The table lists lattice thermal conductivity at 300 K and Debye temperature for 8 crystals that contain arsenic. We compute every value with r2SCAN, running VASP 6.6.1.

| crystal | lattice thermal conductivity at 300 K (W/(m K)) | elastic Debye temperature (K) |
|---|---|---|
| AlIn2As3 (P3m1) | 19 | 286 |
| InAs (zinc blende) | 27 | 248 |
| Al2GaSbAs2 (P3m1) | 29 | 340 |
| Ga4As3P (P-43m) | 39 | 370 |
| GaAlAs2 (R3m) | 43 | 373 |
| GaAlAs2 (P-4m2) | 44 | 375 |
| GaB2SbAs2 (P3m1) | 50 | 461 |
| BAs (zinc blende) | 1416 | 700 |

When the lattice thermal conductivity at 300 K goes up, the Debye temperature mostly goes up with it. Compare InAs with AlIn2As3. With 27 W/(m K) against 19 W/(m K), InAs has the higher lattice thermal conductivity at 300 K, yet its Debye temperature of 248 K comes out lower than the 286 K we find for AlIn2As3. The Debye temperature runs from 248 K for InAs up to 700 K for BAs.